## Crystals that contain oxygen: calculated band gaps

I ran PBEsol calculations in GPAW 26.7.0 for 14 crystals that contain oxygen, and the table gives the band gaps that came out of them. For the structures themselves I relied on a prior relaxation with LDA. The mean atomic mass is not a result of the calculations. It follows from the formula.

| crystal | structure | mean atomic mass (u) | band gap (eV) |
|---|---|---|---|
| Zn4SO7 | F-43m | 34 | 0.0 |
| VWO4 | Cmmm | 50 | 0.0 |
| NbCuO3 | R-3c | 41 | 0.2 |
| MgSn2O4 | Imma | 47 | 0.7 |
| MgZnCdO3 | Cm | 42 | 0.8 |
| GeSnO3 | Amm2 | 48 | 1.5 |
| BaTiO3 | cubic perovskite | 47 | 1.8 |
| GaSbO4 | P3_121 | 43 | 2.1 |
| NaTaO3 | cubic perovskite | 50 | 2.3 |
| ZrHf2Pb3O9 | P4/mmm | 81 | 2.3 |
| Li3Zn2SbO6 | C2/m | 31 | 2.7 |
| YBiCl2O2 | P4mm | 67 | 2.9 |
| Mg2ZnO3 | P-3m1 | 27 | 3.2 |
| Mg2HfGeO6 | R3 | 40 | 4.2 |

There is no clear tendency linking the band gaps and the mean atomic masses of these crystals. The band gaps here come from PBEsol, which usually gives values below the measured ones.